### Crystals that contain germanium: lattice thermal conductivity at 300 K and minimum direct gap

Using the unnamed code with r2SCAN, we computed the lattice thermal conductivity at 300 K and minimum direct gap of 8 crystals that contain germanium. The table gives the values.

| crystal | structure | lattice thermal conductivity at 300 K (W/(m K)) | minimum direct gap (eV) |
|---|---|---|---|
| Zr3Ge3N8 | R-3m | 6.0 | 1.92 |
| HfGe5N8 | R-3m | 11.3 | 1.39 |
| ZrGeO4 | I4_1/a | 13.3 | 4.73 |
| SiGeSn | C2/m | 27.6 | 0.54 |
| GeO2 | Pbcn | 28.6 | 2.81 |
| Si5GeSn2 | Cmm2 | 37.4 | 0.40 |
| SiGe3 | P-3m1 | 45.9 | 0.57 |
| SiGe | zinc blende | 136.4 | 2.15 |

Across the table, the lattice thermal conductivity at 300 K gave no clear indication of the minimum direct gap.